The values of electron affinity and ionisation energy shown here for 6 films that contain arsenic were obtained from calculations with r2SCAN, run in VASP. All crystals were first relaxed with PBEsol, and the calculations were then performed on the relaxed structures.

```
crystal           crystal structure                     film  electron affinity (eV)  ionisation energy (eV)
LiMgAs(100)                  P4/nmm                   11.8 Å                     3.6                     3.6
BaZn2As2(101)                I4/mmm                   11.7 Å                     3.9                     4.6
GaAs(110)               zinc blende                    8.0 Å                     3.9                     5.2
Nb2AsP(010)                      Pc                   14.3 Å                     4.0                     4.0
AlGaInAs3(11-20)               P3m1                    8.2 Å                     4.0                     5.3
Al5As2P3(110)                     –  10 Å, As at the surface                     4.6                     5.8
```

On the whole, electron affinity and ionisation energy rise together in this table: where the electron affinity is larger, the ionisation energy is mostly higher too. The comparison of Nb2AsP(010) with GaAs(110) runs against the tendency: the electron affinity of Nb2AsP(010) is larger (4.0 eV against 3.9 eV), whereas its ionisation energy is lower (4.0 eV against 5.2 eV).